Calculated longitudinal speed of sound and elastic constant C13 for crystals that contain samarium

This table records the longitudinal speed of sound and elastic constant C13 obtained for 9 crystals that contain samarium. All values were calculated with MACE-MPA-0 in MACE.

```
crystal    structure  longitudinal speed of sound (km/s)  C13 (GPa)
LaSm            R-3m                                 2.8         12
SmGd       NiAs type                                 3.0         18
SmY        NiAs type                                 3.5         21
SmCuBiO4        I4mm                                 4.4         57
SmGa2FeNi      I-4m2                                 3.7         66
LaSmCuO4        I4mm                                 5.4         70
SmYCuO4         I4mm                                 5.8         70
SmFeNiSn2      I-4m2                                 3.4         73
SmTiSO2       P4/mmm                                 6.1         74
```

The highest elastic constant C13 was found for SmTiSO2, at 74 GPa. The lowest elastic constant C13 belonged to LaSm, at 12 GPa. A higher longitudinal speed of sound generally went together with a higher elastic constant C13.

SmCuBiO4 and SmFeNiSn2 did not follow this tendency. SmCuBiO4 had the higher longitudinal speed of sound of the two (4.4 km/s against 3.4 km/s), but its elastic constant C13 of 57 GPa was lower than the 73 GPa of SmFeNiSn2. Averaged over the 4 crystals that contain oxygen, the elastic constant C13 was 68 GPa. For the remaining crystals the mean was 38 GPa.